Values of density and density of states near the Fermi level in crystals that contain phosphorus

This table covers 6 crystals that contain phosphorus. Their density and density of states near the Fermi level were obtained from calculations with revPBE in Quantum ESPRESSO 7.5.

| crystal | structure | density (g/cm³) | DOS within 0.2 eV of the Fermi level (states/eV per atom) |
|---|---|---|---|
| Fe2PI | P-6m2 | 6.1 | 1.068 |
| Hf3P2S3 | P-62m | 7.3 | 0.140 |
| Co2PI | P-6m2 | 7.0 | 0.820 |
| BaRh2P2 | I4/mmm | 6.6 | 0.762 |
| WP | WC type | 12.1 | 0.405 |
| SrRh2P2 | I4/mmm | 6.2 | 0.713 |

WP shows the highest density in the table (12.1 g/cm³), while Fe2PI shows the lowest density (6.1 g/cm³). A higher density tends to go with a lower density of states near the Fermi level, although not in every case. One departure from the trend concerns Co2PI and SrRh2P2. The density is 7.0 g/cm³ for Co2PI and 6.2 g/cm³ for SrRh2P2, while the density of states near the Fermi level is 0.820 states/eV per atom and 0.713 states/eV per atom respectively, so the density of states near the Fermi level of Co2PI is higher.